## Table of band gap, shear modulus, density and bulk modulus, crystals that contain oxygen

The table lists 11 crystals that contain oxygen with their band gap, shear modulus, density and bulk modulus, calculated with PBEsol+D3(BJ) in SIESTA.

```
crystal          band gap (eV)  shear modulus (GPa)  density (g/cm³)  bulk modulus (GPa)
In2O3 (R-3c)               1.0                   61             7.19              160.04
CdSnO3 (R32)               0.3                   51             7.18              154.93
LuAl3O6 (R3)               5.0                  113             6.20              201.96
SrBiSbO6 (P312)            1.4                   39             6.20               88.26
MgZn3O4 (P-43m)            1.4                   23             5.07              132.94
Sr3MgO4 (Pm-3m)            2.2                   72             4.80              108.11
MgZnO2 (P-4m2)             2.0                   32             4.30              135.68
Al2O3 (R-3c)               6.1                  159             3.98              242.75
SrMg3O4 (Pm-3m)            2.0                   93             3.98              125.48
Mg3ZnO4 (P-43m)            2.7                   40             3.54              132.34
NaLi3O2 (Pn-3m)            4.0                   27             2.19               77.37
```

The band gap ranges from 0.3 eV for CdSnO3 to 6.1 eV for Al2O3. A tendency is seen for the band gap to be smaller in crystals whose density is higher. LuAl3O6 and SrMg3O4 run against this. LuAl3O6 has the higher density (6.20 g/cm³ against 3.98 g/cm³), but its band gap, 5.0 eV, is larger than the 2.0 eV of SrMg3O4.

Band gaps calculated with PBEsol+D3(BJ) are usually smaller than measured ones.